For 19 films with (001) faces, the maximum atomic spin moment and density of states near the Fermi level given below were calculated with WC using FLEUR. All structures had been relaxed with PBE prior to the calculations reported here.

| crystal | crystal structure | film | max. spin moment of an atom (μB) | DOS within 0.2 eV of the Fermi level (states/eV per atom) |
|---|---|---|---|---|
| TbN(001) | rock salt | 4.9 Å | 5.93 | 4.24 |
| LaCe2Te3(001) | – | 10 Å, Ce at the surface | 0.00 | 3.99 |
| Ni2WMo(001) | – | 11 Å, W at the surface | 0.00 | 1.54 |
| Co2Ni2AuPt(001) | – | 13 Å, Au at the surface | 1.88 | 1.31 |
| Co2Ni2PdPt(001) | – | 13 Å, Pd at the surface | 1.93 | 1.29 |
| Co5Ni2(001) | – | 12 Å, Ni at the surface | 1.75 | 1.28 |
| CoNiPt(001) | – | 13 Å, Pt at the surface | 1.94 | 1.27 |
| Fe(001) | bcc | 8.5 Å | 2.95 | 1.26 |
| Fe2Co5(001) | – | 12 Å, Fe at the surface | 2.78 | 1.24 |
| Co(001) | fcc | 8.8 Å | 1.87 | 1.21 |
| NbNi2Mo(001) | – | 11 Å, Nb at the surface | 0.00 | 1.20 |
| MnNi2Mo(001) | – | 11 Å, Mn at the surface | 3.85 | 1.18 |
| AlCo2Ni2Pt(001) | – | 13 Å, Al at the surface | 1.75 | 1.16 |
| Fe2NiPt3(001) | P2/m | 19.8 Å | 3.15 | 1.04 |
| Ni2Cu3Au(001) | – | 13 Å, Ni at the surface | 0.60 | 1.01 |
| CoCu2(001) | – | 11 Å, Co at the surface | 1.90 | 0.93 |
| Sr2CrO4(001) | I4/mmm | 19.1 Å | 1.68 | 0.41 |
| MnO(001) | rock salt | 13.3 Å | 4.33 | 0.40 |
| Sc2TiN3(001) | – | 14 Å, Ti at the surface | 0.00 | 0.32 |

No consistent trend connects the density of states near the Fermi level with the maximum atomic spin moment in this table. NbNi2Mo(001) and MnNi2Mo(001) have nearly the same density of states near the Fermi level (1.20 states/eV per atom and 1.18 states/eV per atom) but clearly different values of the maximum atomic spin moment, at 0.00 μB and 3.85 μB.